For 19 crystals that contain nitrogen, we calculated the effective electron mass and mean nearest-neighbour distance with rev-vdW-DF2 as implemented in CP2K 2026.2.

| crystal | structure | electron mass (mₑ) | mean nearest-neighbour distance (Å) |
|---|---|---|---|
| BN | P-6m2 | 0.81 | 1.4508 |
| SrCN2 | R-3m | 0.59 | 1.5940 |
| Si5GeN8 | I-4 | 0.71 | 1.7578 |
| AlB2PN2 | I-4m2 | 0.36 | 1.7801 |
| Nb3Al3N8 | Pm | 1.03 | 1.9079 |
| ScAl4GaN6 | Cm | 0.31 | 1.9181 |
| Ge3Sn3N8 | P-6 | 0.16 | 1.9222 |
| HfSiGe4N8 | C2/m | 0.17 | 1.9408 |
| ZrSiGe4N8 | C2/m | 0.17 | 1.9431 |
| YScAl4N6 | Cm | 0.80 | 1.9437 |
| HfGe5N8 | R-3m | 0.13 | 1.9674 |
| GaN | zinc blende | 0.13 | 1.9718 |
| Sc3Al2InN6 | P31m | 0.31 | 1.9883 |
| ScAlN2 | R-3m | 0.37 | 2.1216 |
| ScInN2 | I-42d | 0.48 | 2.1256 |
| Sr2ZnN2 | I4/mmm | 0.32 | 2.1289 |
| Sc2Al2InN5 | C2/m | 0.54 | 2.1307 |
| YAlN2 | R-3m | 0.31 | 2.2184 |
| HgSbI2N | Amm2 | 1.08 | 2.4042 |

A similar mean nearest-neighbour distance does not guarantee a similar effective electron mass. HfSiGe4N8 and YScAl4N6 have a mean nearest-neighbour distance of 1.9408 Å and 1.9437 Å but an effective electron mass of 0.17 mₑ and 0.80 mₑ. The effective electron mass does not follow the mean nearest-neighbour distance in any clear way here. The mean effective electron mass is 0.27 mₑ among the 5 crystals that contain germanium and 0.53 mₑ among the others.